## The electronic permittivity and minimum optical phonon frequency of crystals of space group C2/c that contain oxygen

For 9 crystals of space group C2/c that contain oxygen I calculated the electronic permittivity and minimum optical phonon frequency with r2SCAN, using the unnamed code, and the following table sets out the results.

```
crystal	electronic relative permittivity	min. optical phonon at Γ (cm⁻¹)
YNbO4	4.47	131
Ta2O5	5.13	85
YTaO4	4.29	114
ThTi2O6	5.24	76
BiO2	6.28	56
CaMgSi2O6	2.85	114
CaCdSi2O6	3.04	77
CaZnSi2O6	3.06	107
VAg3O4	5.71	39
```

- As a rough rule, the higher the electronic permittivity, the lower the minimum optical phonon frequency, with some exceptions.
- Compare YNbO4 and CaCdSi2O6. The electronic permittivity is 4.47 for YNbO4 and 3.04 for CaCdSi2O6, the minimum optical phonon frequency 131 cm⁻¹ and 77 cm⁻¹. Here the crystal with the higher electronic permittivity has the higher minimum optical phonon frequency, contrary to the trend.
- The electronic permittivity ranges from 2.85 for CaMgSi2O6 up to 6.28 for BiO2.